The table below has 16 crystals of space group P4/mmm that contain nitrogen in it. The columns are mean nearest-neighbour distance and elastic constant C11. None of it is measured. It all comes from PBEsol runs in VASP 6.6.1.

```
crystal	mean nearest-neighbour distance (Å)	C11 (GPa)
RbN3	1.6571	34
Li5GaTeN2	2.0961	62
Ca2MgSbN	2.4790	140
Sc2InBN4	1.8406	261
YGaN2	2.3049	328
ZrGeN2	2.2667	346
HfGeN2	2.2503	350
MgZr2N3Cl	2.2128	374
BaTaNO2	2.2159	392
Ti2SnBrN3	2.2076	397
InAlN2	2.2050	422
ScGaN2	2.1819	429
Hf3VN4	2.1495	528
Al5InN6	1.9955	530
TiNbN2	2.1497	531
Hf2CN	2.2739	543
```

Compare the elastic constant C11 with the mean nearest-neighbour distance. There's no clear pattern in this table. Which crystal has the largest mean nearest-neighbour distance? That's Ca2MgSbN, at 2.4790 Å. The smallest belongs to RbN3, at 1.6571 Å.